In this section I turn to 13 ruthenium-doped crystals. Their substitution energy, distance to the site's neighbours and maximum atomic spin moment, as listed below, come from calculations with PBEsol that I carried out in the unnamed plane-wave code.

| crystal | crystal structure | defect | substitution energy (eV) | mean distance to neighbours (Å) | max. spin moment of an atom (μB) |
|---|---|---|---|---|---|
| Mn2CoIrGe2 | P-6m2 | Ru-doped, cell of 36 atoms | 0.1 | 2.604 | 2.766 |
| ZrO2 | P2_1/c | Ru-doped, cell of 24 atoms | 9.0 | 2.131 | 1.170 |
| NbVAs2Cl2 | P2/m | Ru-doped, cell of 24 atoms | 1.3 | 2.452 | 0.570 |
| FeGe | P2_13 | Ru-doped, cell of 32 atoms | -0.1 | 2.676 | 1.248 |
| FeCo3 | P4/mmm | Ru-doped, cell of 32 atoms | 0.7 | 2.488 | 2.477 |
| FeCo2Si | Heusler | Ru-doped, cell of 32 atoms | 0.2 | 2.463 | 2.753 |
| Al2O3 | R-3c | Ru-doped, cell of 70 atoms | 7.1 | 2.023 | 0.656 |
| Fe2B | I4/mcm | Ru-doped, cell of 24 atoms | 0.6 | 2.494 | 1.828 |
| MgTa2O6 | P4_2/mnm | Ru-doped, cell of 36 atoms | 7.5 | 1.950 | 1.608 |
| ZnTe | zinc blende | Ru-doped, cell of 32 atoms | 3.1 | 2.566 | 1.109 |
| ZnS | P6_3mc | Ru-doped, cell of 32 atoms | 3.5 | 2.301 | 1.094 |
| MgMn4O6 | P-1 | Ru-doped, cell of 33 atoms | 2.6 | 2.069 | 3.649 |
| TiFeO3 | R-3 | Ru-doped, cell of 40 atoms | 1.4 | 2.057 | 3.309 |

There is a tendency, though not a strict one, for the distance to the site's neighbours to decrease as the substitution energy increases. I note an exception in Ru-doped ZnTe and Ru-doped NbVAs2Cl2. Although Ru-doped ZnTe has a higher substitution energy (3.1 eV) than Ru-doped NbVAs2Cl2 (1.3 eV), its distance to the site's neighbours of 2.566 Å is larger than the 2.452 Å found for Ru-doped NbVAs2Cl2. The distance to the site's neighbours ranges from 1.950 Å for Ru-doped MgTa2O6 to 2.676 Å for Ru-doped FeGe. I have separated the 5 crystals that contain oxygen from the rest. Their mean distance to the site's neighbours is 2.046 Å, against 2.506 Å for the others. I treat all defects as neutral, and I give their energies for atoms exchanged with the pure elements.